Screening of crystals that contain sulfur: elastic constant C33 and volume per atom

The table below lists the elastic constant C33 and volume per atom of 10 crystals that contain sulfur, calculated with PET-OMAD-S in UPET.

```
crystal,C33 (GPa),volume per atom (Å³)
VGaS2 (R-3m),107,16.98
BeCdSeS (R3m),142,20.63
Mg3Sn3SeS5 (P3m1),113,21.02
HfCuAgHgS4 (I-4),79,21.95
Hg4PbSe2S3 (I4mm),121,22.50
BeHg3SeS3 (R3m),127,23.07
RbYS2 (R-3m),78,26.38
Cd8Te3SeS4 (P3m1),81,28.51
RbLaS2 (R-3m),56,29.73
Ta2S5 (I4/mmm),54,33.26
```

On the whole, a larger volume per atom is accompanied by a lower elastic constant C33. BeHg3SeS3 and VGaS2 go against this tendency. BeHg3SeS3 has the larger volume per atom of the two (23.07 Å³ against 16.98 Å³). Yet its elastic constant C33 is higher: 127 GPa against 107 GPa.

The mean elastic constant C33 is 117 GPa for the 5 entries that contain selenium and 75 GPa for all other entries. Among the crystals in the table, BeCdSeS has the highest elastic constant C33, at 142 GPa, and Ta2S5 has the lowest elastic constant C33, at 54 GPa.